### Calculated Fermi velocity and density of states near the Fermi level for elemental crystals

This entry collects Fermi velocity and density of states near the Fermi level of 11 elemental crystals, each obtained with LDA in Elk 10.4.9. Structures used here come from an earlier relaxation with PBEsol.

```
crystal	mean Fermi velocity (×10⁵ m/s)	DOS within 0.2 eV of the Fermi level (states/eV per atom)
Sc (hcp)	2.49	1.92
W (P6/mmm)	3.87	1.28
Ir (hcp)	5.40	1.17
Re (fcc)	7.45	0.85
Hf (hcp)	3.77	0.83
Te (Pm-3m)	15.49	0.58
In (Pm-3m)	13.55	0.53
Sn (I4/mmm)	15.33	0.53
Sn (I4_1/amd)	12.73	0.48
Al (hcp)	15.21	0.41
Ag (hcp)	13.38	0.28
```

The Fermi velocity ranges from 2.49 ×10⁵ m/s for Sc to 15.49 ×10⁵ m/s for Te. In general, the Fermi velocity is lower where the density of states near the Fermi level is higher. The tendency does not hold for Te and Ag. With a higher density of states near the Fermi level (0.58 states/eV per atom against 0.28 states/eV per atom), Te still has a higher Fermi velocity (15.49 ×10⁵ m/s against 13.38 ×10⁵ m/s).